# Elemental crystals: Fermi velocity, density of states near the Fermi level and volume per atom

This entry covers 12 elemental crystals. Their Fermi velocity, density of states near the Fermi level and volume per atom come from optB86b-vdW calculations run in VASP.

```
crystal  structure  mean Fermi velocity (×10⁵ m/s)  DOS within 0.2 eV of the Fermi level (states/eV per atom)  volume per atom (Å³)
Co             bcc                             3.1                                                        1.5                10.725
Ti             bcc                             3.1                                                        2.2                16.732
Ag        P6_3/mmc                            13.7                                                        0.3                17.140
Au             bcc                            13.9                                                        0.3                17.501
Au        P6_3/mmc                            13.0                                                        0.3                17.503
Ta             fcc                             5.6                                                        1.2                18.506
As           Pm-3m                            15.7                                                        0.4                20.284
Se           Pm-3m                            15.7                                                        0.5                22.398
Zr             hcp                             3.3                                                        1.0                22.842
In             bcc                            14.1                                                        0.5                26.804
Pb             bcc                            13.0                                                        0.6                30.757
Ba             bcc                             4.0                                                        1.2                58.361
```

Crystals with a higher density of states near the Fermi level mostly have a lower Fermi velocity. It does not hold for Se and Ag. Here the crystal with the higher density of states near the Fermi level, Se (0.5 states/eV per atom against 0.3 states/eV per atom), is also the one whose Fermi velocity is higher (15.7 ×10⁵ m/s against 13.7 ×10⁵ m/s). In and Au (P6_3/mmc) are a further exception. In has the higher density of states near the Fermi level (0.5 states/eV per atom against 0.3 states/eV per atom), yet its Fermi velocity is higher (14.1 ×10⁵ m/s against 13.0 ×10⁵ m/s).